Table of shear modulus and Debye temperature: crystals of space group P3m1

Below are 8 crystals of space group P3m1. Their shear modulus and Debye temperature come from PET-OMAD-S calculations run in UPET.

| crystal | shear modulus (GPa) | elastic Debye temperature (K) |
|---|---|---|
| HfTa2CN2 | 138 | 459.0 |
| HfTiNbN3 | 142 | 584.6 |
| AlGa2SbP2 | 36 | 339.7 |
| Ga3SbPN | 25 | 269.2 |
| Ge3Pb | 18 | 186.7 |
| GaB2P3 | 62 | 570.7 |
| ZrSi3Ge3C | 39 | 374.8 |
| MgMoN2 | 112 | 657.0 |

The Debye temperature ranges from 186.7 K for Ge3Pb up to 657.0 K for MgMoN2. The shear modulus and the Debye temperature tend to go together. A higher shear modulus usually comes with a higher Debye temperature. One case against the tendency: HfTa2CN2 has a shear modulus of 138 GPa and GaB2P3 one of 62 GPa, but the Debye temperature of HfTa2CN2 (459.0 K) is lower than that of GaB2P3 (570.7 K).